# Sulfur-doped crystals compared by change in volume per atom, distance to the site's neighbours, gap between filled and empty levels and substitution energy

This section collects change in volume per atom, distance to the site's neighbours, gap between filled and empty levels and substitution energy for 11 sulfur-doped crystals. The values are results of PBEsol calculations carried out with the unnamed plane-wave code.

```
crystal     crystal structure                     defect  change in volume (%)  mean distance to neighbours (Å)  gap between filled and empty levels (eV)  substitution energy (eV)
GaIn3BiAs3               Amm2  S-doped, cell of 32 atoms                  0.53                           2.6686                                     0.000                     −0.10
Al4SbP3                    Cm  S-doped, cell of 32 atoms                 −0.63                           2.4246                                     0.000                      0.03
Mg3N2                P6_3/mmc  S-doped, cell of 70 atoms                  2.93                           2.3403                                     0.000                      1.07
SiC                       R3m  S-doped, cell of 70 atoms                  1.42                           2.2106                                     0.000                      3.22
ScInN2                 Pmn2_1  S-doped, cell of 32 atoms                  3.84                           2.4762                                     0.000                      0.52
InCuO2                   R-3m  S-doped, cell of 28 atoms                  3.58                           2.0125                                     0.435                      2.28
Mg2ZnCdSe4              I-42m  S-doped, cell of 32 atoms                 −0.91                           2.4566                                     1.610                     −0.29
Ta2O5                    Cmmm  S-doped, cell of 42 atoms                 −0.03                           2.3990                                     1.664                      4.02
NbGaO4                   C2/m  S-doped, cell of 36 atoms                  3.05                           2.2559                                     2.542                      4.03
LaVO4                  P2_1/c  S-doped, cell of 24 atoms                  3.73                           2.0995                                     2.720                      3.37
YGaO3                    Pnma  S-doped, cell of 40 atoms                  3.29                           2.4015                                     3.315                      4.39
```

The 5 crystals that contain oxygen have a mean gap between filled and empty levels of 2.135 eV, the others one of 0.268 eV. There is a general tendency for the substitution energy to be higher in crystals whose gap between filled and empty levels is larger. Against this trend, S-doped Mg2ZnCdSe4 has a larger gap between filled and empty levels than S-doped Mg3N2 (1.610 eV versus 0.000 eV), and still the substitution energy of S-doped Mg2ZnCdSe4 is lower: −0.29 eV against 1.07 eV. Each defect is taken as neutral, and its energy is computed for atoms exchanged with the pure elements.